Point defects in crystals that contain oxygen and their maximum atomic spin moment, gap between filled and empty levels and change in volume per atom

This table covers 15 point defects in crystals that contain oxygen. It shows the maximum atomic spin moment, gap between filled and empty levels and change in volume per atom of each. The values were computed with r2SCAN+D3(BJ)-ATM, using the unnamed code.

\begin{tabular}{lrrrrr}
\hline
crystal & crystal structure & defect & max. spin moment of an atom (μB) & gap between filled and empty levels (eV) & change in volume (\%) \\
\hline
BeO & P4\_2/mnm & Au-doped, cell of 64 atoms & 0.5 & 0.61 & 3.642 \\
Y2O3 & Ia-3 & P-doped, cell of 40 atoms & 0.4 & 1.24 & 2.208 \\
YTaO4 & P2/c & Ca-doped, cell of 24 atoms & 0.1 & 0.00 & 0.620 \\
Ta2O5 & C2/c & Na-doped, cell of 28 atoms & 1.3 & 0.88 & 3.707 \\
Ga2O3 & C2/m & Ca-doped, cell of 30 atoms & 0.2 & 0.00 & 4.141 \\
TiO2 & I4\_1/amd & Y-doped, cell of 54 atoms & 0.2 & 0.13 & 2.551 \\
CaGa2O4 & spinel & Na-doped, cell of 28 atoms & 0.2 & 0.00 & -0.651 \\
MgO & rock salt & Se-doped, cell of 54 atoms & 0.7 & 1.33 & 2.728 \\
ZnWO4 & P2/c & Ti-doped, cell of 24 atoms & 0.4 & 0.00 & -0.647 \\
MgO2 & Pa-3 & Na-doped, cell of 48 atoms & 0.1 & 0.00 & 1.556 \\
LaY3O6 & P3m1 & Ca-doped, cell of 40 atoms & 0.3 & 0.08 & 0.431 \\
SnO2 & rutile & 3.12\% P & 0.5 & 0.95 & 2.983 \\
Na3InP2O8 & C2/m & N-doped, cell of 42 atoms & 0.6 & 1.58 & 0.740 \\
MgSiO3 & Cmcm & In-doped, cell of 60 atoms & 0.0 & 0.00 & 3.540 \\
LiNbO3 & R-3 & Ru-doped, cell of 40 atoms & 1.7 & 1.77 & -0.856 \\
\hline
\end{tabular}

The maximum atomic spin moment mostly grows with the gap between filled and empty levels. A few crystals may break this pattern. An exception: Y-doped TiO2 has a gap between filled and empty levels of 0.13 eV, above the 0.00 eV of Ti-doped ZnWO4. Its maximum atomic spin moment, 0.2 μB, is smaller than the 0.4 μB of Ti-doped ZnWO4.